Below are 16 films that contain nitrogen with their electron affinity, ionisation energy and minimum direct gap. All values are calculated: PBEsol, run in GPAW.

| crystal | crystal structure | film | electron affinity (eV) | ionisation energy (eV) | minimum direct gap (eV) |
|---|---|---|---|---|---|
| B4PN3(010) | Cm | 4.1 Å | 4.59 | 6.2 | 1.6 |
| InAlN2(100) | Pna2_1 | 8.6 Å | 4.34 | 5.4 | 1.2 |
| SiGeN2O(100) | P2_1 | 4.8 Å | 4.25 | 6.9 | 2.8 |
| AlBAsN(11-20) | R3m | 9.8 Å | 4.08 | 4.7 | 0.9 |
| Si4AsN3O2(110) | – | 9 Å, As at the surface | 4.64 | 5.5 | 1.5 |
| ZrSiN2F2(010) | Fdd2 | 9.8 Å | 3.32 | 6.2 | 2.8 |
| AlIn2N3(010) | Imm2 | 20.3 Å | 4.63 | 5.2 | 0.6 |
| ZnSiN2(100) | Pna2_1 | 13.1 Å | 3.50 | 5.6 | 2.1 |
| GaInAsN(11-20) | P3m1 | 5.6 Å | 4.66 | 5.1 | 0.8 |
| Sc2Al3N5(001) | – | 10 Å, Sc at the surface | 2.21 | 2.6 | 0.3 |
| Ga2AsN(11-20) | P3m1 | 3.6 Å | 3.19 | 5.2 | 2.0 |
| MgSnN2(11-20) | R3m | 3.4 Å | 4.21 | 5.4 | 1.3 |
| Y2ScInN4(110) | P4mm | 7.1 Å | 2.51 | 3.6 | 1.0 |
| AlB2N3(100) | I-4m2 | 8.1 Å | 3.94 | 5.4 | 1.5 |
| Ta2VN5(001) | – | 10 Å, V at the surface | 4.62 | 5.5 | 1.0 |
| CdGeN2(010) | – | 14 Å, Cd at the surface | 4.90 | 5.9 | 1.1 |

The ionisation energy hardly differs between ZnSiN2(100) (5.6 eV) and Ta2VN5(001) (5.5 eV). The minimum direct gap does: 2.1 eV against 1.0 eV. Crystals with a higher ionisation energy mostly have a larger minimum direct gap too.

CdGeN2(010) and Ga2AsN(11-20) go against this. CdGeN2(010) has the higher ionisation energy (5.9 eV against 5.2 eV), yet its minimum direct gap is smaller: 1.1 eV against 2.0 eV. The 4 crystals that contain silicon have a mean minimum direct gap of 2.3 eV. The others average 1.1 eV.